# Table of maximum gap near the Fermi level and defect formation energy for point defects in crystals that contain arsenic

Listed below are the maximum gap near the Fermi level and defect formation energy of 11 point defects in crystals that contain arsenic. All values were calculated with PBEsol in Quantum ESPRESSO 7.5.

| crystal | crystal structure | defect | max. gap near the Fermi level (eV) | defect formation energy (eV) |
|---|---|---|---|---|
| NaLiAsPN4 | I-4 | Li vacancy, cell of 31 atoms | 3.887 | 4.16 |
| Al2InAsP2 | Imm2 | In vacancy, cell of 29 atoms | 0.751 | 3.46 |
| Ga2In2AsP3 | Pmm2 | In vacancy (next to 2 As and 2 P), cell of 31 atoms | 0.297 | 3.23 |
| Ga2AsP | P-4m2 | P interstitial, cell of 33 atoms | 0.451 | 3.06 |
| Ga3SbAsP | Imm2 | Sb interstitial, cell of 31 atoms | 0.206 | 2.93 |
| Al3Ga2AsP4 | Cm | P-on-Al antisite (site 2 of 3), cell of 30 atoms | 0.771 | 2.87 |
| Al2Ga2SbAs3 | R3m | Ga vacancy (next to 4 As), cell of 31 atoms | 0.340 | 2.77 |
| Mg3AsP | Pmm2 | Mg vacancy (site 1 of 3), cell of 29 atoms | 1.173 | 2.48 |
| Mg2AsBr | R3m | As vacancy, cell of 27 atoms | 0.926 | 2.19 |
| Al2Ga2InAs5 | R3m | As vacancy (next to 1 Al and 3 In), cell of 29 atoms | 0.344 | 1.93 |
| BAsO4 | I-4 | B-on-As antisite, cell of 30 atoms | 3.461 | 0.52 |

For these crystals, maximum gap near the Fermi level and defect formation energy are not clearly related. The Li vacancy in NaLiAsPN4 has the highest defect formation energy in the table (4.16 eV), and the B-on-As antisite in BAsO4 has the lowest defect formation energy (0.52 eV).

The defects are neutral, and their energies refer to atoms exchanged with the pure elements.